Using LDA in VASP 6.6.1, the band gap and density were calculated for 15 crystals of space group R3m, and the results are tabulated below. With LDA, calculated band gaps are generally underestimated relative to measurement. As a rule, LDA underestimates volumes slightly, so the densities come out slightly too high.

```
crystal,band gap (eV),density (g/cm³)
Sn3Pb4Se7,0.00,7.7
GaInAs2,0.00,5.6
TiNbCN,0.00,6.9
Ga5InP4,0.00,4.7
SiGe2Sn,0.00,5.0
In2CS,0.00,5.7
AgBiTe2,0.20,6.8
AlIn3Sb3P,0.22,5.3
HfTiC2,0.23,7.5
GaInSe2,0.28,5.6
In5AsP4,0.28,5.1
ZnHgS2,0.33,6.4
WSeS,0.81,8.9
CdPbS2,0.98,5.6
HfSi3O8,4.41,2.8
```

The data show no evident relation between the band gap and the density.